# Results for films with (0001) faces: mean nearest-neighbour distance and surface energy

We calculated the mean nearest-neighbour distance and surface energy of 7 films with (0001) faces with PET-MAD-S 1.6, using UPET, and collect the values below.

| crystal | crystal structure | film | mean nearest-neighbour distance (Å) | surface energy (J/m²) |
|---|---|---|---|---|
| Li(0001) | R-3m | 5.0 Å | 2.97 | 0.538 |
| Mg(0001) | hcp | 10.3 Å | 3.19 | 0.641 |
| Au(0001) | hcp | 12.2 Å | 2.90 | 0.730 |
| Ag(0001) | hcp | 18.8 Å | 2.90 | 0.898 |
| YGa3(0001) | P6_3/mmc | 4.5 Å | 2.70 | 0.973 |
| Cu3Sn(0001) | P6_3/mmc | 6.3 Å | 2.61 | 1.073 |
| Ru(0001) | hcp | 10.6 Å | 2.60 | 2.746 |

As the surface energy grows, the mean nearest-neighbour distance tends to fall, though not in every case. Mg(0001) and Li(0001) go against this tendency. Mg(0001) has the higher surface energy (0.641 J/m² against 0.538 J/m²), yet its mean nearest-neighbour distance, 3.19 Å, is larger than that of Li(0001), 2.97 Å. The mean nearest-neighbour distance spans from 2.60 Å for Ru(0001) to 3.19 Å for Mg(0001).